The following table gives the transverse speed of sound and volume per atom for 8 crystals that contain aluminium. These values come from PBEsol calculations carried out in the unnamed code.

```json
[
  {"crystal": "AlAgSiTe2Se2", "structure": "C2", "transverse speed of sound (km/s)": 1.938, "volume per atom (Å³)": 26.8},
  {"crystal": "Al4Co3Ni", "structure": "Im-3m", "transverse speed of sound (km/s)": 3.717, "volume per atom (Å³)": 11.4},
  {"crystal": "KNaAlGaTe4", "structure": "I222", "transverse speed of sound (km/s)": 1.674, "volume per atom (Å³)": 29.5},
  {"crystal": "Al2AsP", "structure": "P-4m2", "transverse speed of sound (km/s)": 3.723, "volume per atom (Å³)": 21.6},
  {"crystal": "AlGaInAsP2", "structure": "Cm", "transverse speed of sound (km/s)": 3.045, "volume per atom (Å³)": 22.7},
  {"crystal": "AlCu8", "structure": "I4/mmm", "transverse speed of sound (km/s)": 2.574, "volume per atom (Å³)": 11.6},
  {"crystal": "Sc3Al3Ga3In2BN12", "structure": "P3", "transverse speed of sound (km/s)": 3.828, "volume per atom (Å³)": 11.8},
  {"crystal": "Al2In2BiAs3", "structure": "Pm", "transverse speed of sound (km/s)": 2.269, "volume per atom (Å³)": 27.5}
]
```

A larger volume per atom is, in most cases, accompanied by a lower transverse speed of sound. Al2AsP departs from this trend. Its volume per atom is larger than that of AlCu8 (21.6 Å³ against 11.6 Å³), yet its transverse speed of sound is higher (3.723 km/s against 2.574 km/s).

The highest transverse speed of sound in the set belongs to Sc3Al3Ga3In2BN12, at 3.828 km/s, while KNaAlGaTe4 has the lowest transverse speed of sound, at 1.674 km/s. Although their volume per atom is almost equal, at 11.4 Å³ for Al4Co3Ni and 11.6 Å³ for AlCu8, the two differ clearly in transverse speed of sound: 3.717 km/s against 2.574 km/s.